**Calculated density and volume per atom of crystals of space group C2**

This table holds calculated density and volume per atom for 16 crystals of space group C2. The calculations were done in tblite 0.8.0 at the GFN1-xTB level. The mean atomic mass is given by the formula of each crystal and was not computed.

```
crystal      density (g/cm³)  mean atomic mass (u)  volume per atom (Å³)
Si2Ge3Sn6Pb              5.6                    99                 29.44
In4SbAsP2                5.2                    90                 28.60
Si2Ge5Sn2Pb              5.4                    86                 26.45
In5As3P2                 5.2                    86                 27.45
In6SbAsP4                5.0                    84                 27.82
In2AsP                   5.1                    84                 27.27
GaAlAs2                  4.5                    62                 22.82
Ga2AsP                   4.4                    61                 23.20
Al3Ga2As5                4.4                    60                 22.58
AlGa2In3P6               4.0                    58                 23.90
Al3GaIn6P10              3.9                    57                 24.39
Al5In3As2P6              3.7                    51                 23.07
Si4Sn                    3.3                    46                 23.54
Si9Ge5                   3.2                    44                 22.79
Al7As4P3                 3.2                    42                 21.46
Al2AsP                   3.1                    40                 21.46
```

Crystals with a higher mean atomic mass mostly have a larger volume per atom as well. One exception is GaAlAs2. Its mean atomic mass is higher than that of Al3GaIn6P10 (62 u against 57 u), and still its volume per atom, at 22.82 Å³, is smaller than that of Al3GaIn6P10, at 24.39 Å³.